### Calculated minimum optical phonon frequency, density and mean nearest-neighbour distance for crystals that contain calcium

All 12 crystals that contain calcium in the table were run through VASP 6.6.1 with PBE to obtain their minimum optical phonon frequency, density and mean nearest-neighbour distance.

<table>
<tr><th>crystal</th><th>structure</th><th>min. optical phonon at Γ (cm⁻¹)</th><th>density (g/cm³)</th><th>mean nearest-neighbour distance (Å)</th></tr>
<tr><td>BaCaZr2O6</td><td>P4/mmm</td><td>-141.08</td><td>5.2</td><td>2.2505</td></tr>
<tr><td>Ca2TiSiO6</td><td>P4/mmm</td><td>-138.89</td><td>4.0</td><td>1.9831</td></tr>
<tr><td>SrCaHf2O6</td><td>P4/mmm</td><td>-131.44</td><td>6.9</td><td>2.2297</td></tr>
<tr><td>BaCaLuAsO6</td><td>F-43m</td><td>-123.85</td><td>6.6</td><td>2.0981</td></tr>
<tr><td>Ca2CdHgS4</td><td>P3m1</td><td>16.53</td><td>3.7</td><td>2.6192</td></tr>
<tr><td>Ba2CaMoO6</td><td>I4/m</td><td>28.03</td><td>5.6</td><td>2.1473</td></tr>
<tr><td>CaCdAsBr</td><td>Pmm2</td><td>29.62</td><td>3.5</td><td>2.7179</td></tr>
<tr><td>CaC2</td><td>C2/c</td><td>75.86</td><td>2.2</td><td>1.6967</td></tr>
<tr><td>CaHCl</td><td>P6_3/mmc</td><td>104.68</td><td>2.4</td><td>2.4868</td></tr>
<tr><td>CaCl2</td><td>fluorite</td><td>141.55</td><td>2.4</td><td>2.9221</td></tr>
<tr><td>CaSi2</td><td>CdI2 type</td><td>173.52</td><td>2.5</td><td>2.6142</td></tr>
<tr><td>CaTiO3</td><td>R-3</td><td>180.91</td><td>3.6</td><td>1.9720</td></tr>
</table>

As a rule, though with exceptions, the density is lower in crystals whose minimum optical phonon frequency is higher. An exception is CaTiO3 against CaC2. Its minimum optical phonon frequency is higher (180.91 cm⁻¹ against 75.86 cm⁻¹), yet its density is higher (3.6 g/cm³ against 2.2 g/cm³).

One more exception: SrCaHf2O6 has a higher minimum optical phonon frequency than BaCaZr2O6 (-131.44 cm⁻¹ against -141.08 cm⁻¹), and yet its density of 6.9 g/cm³ is higher than BaCaZr2O6's 5.2 g/cm³. Mean density: 5.3 g/cm³ for the 6 crystals that contain oxygen, 2.8 g/cm³ for all others. In this table, a minus sign on a phonon frequency means that the frequency is imaginary, and with such a mode the structure cannot be stable in its present form. Not all of these crystals are known to be makeable, and calculations like these cannot tell. Some are paper crystals only.